The table lists the volume per atom and density of 16 crystals of space group I4/mmm, calculated with SevenNet-0 in SevenNet. The mean atomic mass is given for reference. It comes from the formula, not from the calculations.

```
crystal        volume per atom (Å³)  density (g/cm³)  mean atomic mass (u)
Ba2IrO4                       15.93             7.91                    76
SrAg2Si2                      20.65             5.78                    72
Sc2AlN3                       10.57             4.16                    26
Cd3Te2Se                      27.50             6.76                   112
Hf2SnO6                       11.15             9.46                    64
Hf2Ru3N5                      10.74            11.29                    73
Lu2CuS4                       19.58             6.56                    77
Na3BrCl2                      24.57             2.48                    37
Sr2Ti2As2OF2                  18.30             4.79                    53
InAg3                         19.02             9.57                   110
Sc2InN3                       11.96             5.71                    41
Ba4ZrHfSn2O12                 14.90             6.96                    62
LuAg2                         20.72            10.44                   130
LaRu2Si2                      18.02             7.32                    79
Sc2GaN3                       10.92             5.11                    34
SrFe2As2                      18.41             6.30                    70
```

Of all entries, Hf2Ru3N5 has the highest density (11.29 g/cm³). The lowest belongs to Na3BrCl2 (2.48 g/cm³). Crystals with a higher mean atomic mass mostly have a higher density as well.

Compare Cd3Te2Se and Hf2Ru3N5. The mean atomic mass is 112 u for Cd3Te2Se and 73 u for Hf2Ru3N5, and the density is 6.76 g/cm³ for Cd3Te2Se and 11.29 g/cm³ for Hf2Ru3N5. The crystal with the higher mean atomic mass thus has the lower density, against the tendency. The heavier atoms of Cd3Te2Se would raise its density. Its volume per atom of 27.50 Å³, against 10.74 Å³ for Hf2Ru3N5, lowers it by more. Density being mean atomic mass divided by volume per atom, Cd3Te2Se ends up the less dense crystal. The series Sc2AlN3 4.16 g/cm³, Sc2GaN3 5.11 g/cm³, Sc2InN3 5.71 g/cm³ replaces one element by the next one down its group. The density increases at every step. With a mean atomic mass of 72 u for SrAg2Si2 and 73 u for Hf2Ru3N5, the two are almost equal in mean atomic mass. Their density, at 5.78 g/cm³ and 11.29 g/cm³, is not.